Longitudinal speed of sound and shear modulus for a set of crystals that contain ruthenium

Listed here are longitudinal speed of sound and shear modulus for 11 crystals that contain ruthenium. They were obtained from calculations with VASP at the PBE level. The column of mean atomic mass is included for reference and is determined by composition alone.

| crystal | longitudinal speed of sound (km/s) | shear modulus (GPa) | mean atomic mass (u) |
|---|---|---|---|
| TiRuTe (half-Heusler) | 5.237 | 54 | 92.18 |
| NbCoRu2 (P4/mmm) | 6.282 | 121 | 88.49 |
| RuGe (CsCl type) | 5.427 | 69 | 86.85 |
| NbAlRu2 (P4/mmm) | 6.387 | 108 | 80.51 |
| FeRu (CsCl type) | 5.815 | 94 | 78.46 |
| RuMoSi (half-Heusler) | 6.403 | 76 | 75.03 |
| Sc2AlRu3 (P-3m1) | 5.691 | 63 | 70.02 |
| AlGaCoRu (P4mm) | 6.213 | 99 | 64.18 |
| ZrNiRuSi2 (I-4m2) | 6.634 | 92 | 61.43 |
| NiRuSi2 (P4/mmm) | 6.447 | 70 | 53.98 |
| Ni2RuSi6 (I4/mmm) | 6.487 | 46 | 43.00 |

In this table the longitudinal speed of sound is highest for ZrNiRuSi2 and lowest for TiRuTe, with values of 6.634 km/s and 5.237 km/s. The mean atomic mass and the longitudinal speed of sound broadly move in opposite directions: a higher mean atomic mass usually comes with a lower longitudinal speed of sound. NbCoRu2 and Sc2AlRu3 do not follow this tendency. NbCoRu2 has the higher mean atomic mass (88.49 u against 70.02 u), but its longitudinal speed of sound (6.282 km/s) is higher than that of Sc2AlRu3 (5.691 km/s). The 4 crystals that contain silicon have a mean longitudinal speed of sound of 6.493 km/s. For the others the mean is 5.865 km/s.